### Crystals of space group P-1 that contain oxygen: band gap on the k-point mesh and volume per atom

Calculated values, PBE+U in VASP: band gap on the k-point mesh and volume per atom for 8 crystals of space group P-1 that contain oxygen, one row per crystal. A gap below 0.1 eV counts as zero.

| crystal | gap on the k-point mesh (eV) | volume per atom (Å³) |
|---|---|---|
| Na2CoAgO3 | 1.44 | 14.10 |
| Li3Mn4FeO8 | 0.00 | 9.98 |
| Cr3Ag2Se6O18 | 0.00 | 15.51 |
| Fe3Ag2TeO8 | 0.32 | 13.06 |
| TlFeSi3O8 | 3.22 | 15.65 |
| RbNa2V3O9 | 3.08 | 16.30 |
| Zn7FeGe4O16 | 1.23 | 11.99 |
| Rb2VI6O18 | 1.77 | 17.13 |

The volume per atom of Rb2VI6O18, 17.13 Å³, is the largest volume per atom here, while that of Li3Mn4FeO8, 9.98 Å³, is the smallest volume per atom. On the whole the volume per atom goes up with the band gap on the k-point mesh, with some exceptions. Compare Zn7FeGe4O16 and Cr3Ag2Se6O18. The band gap on the k-point mesh of Zn7FeGe4O16 is larger (1.23 eV against 0.00 eV), and still its volume per atom is smaller (11.99 Å³ against 15.51 Å³).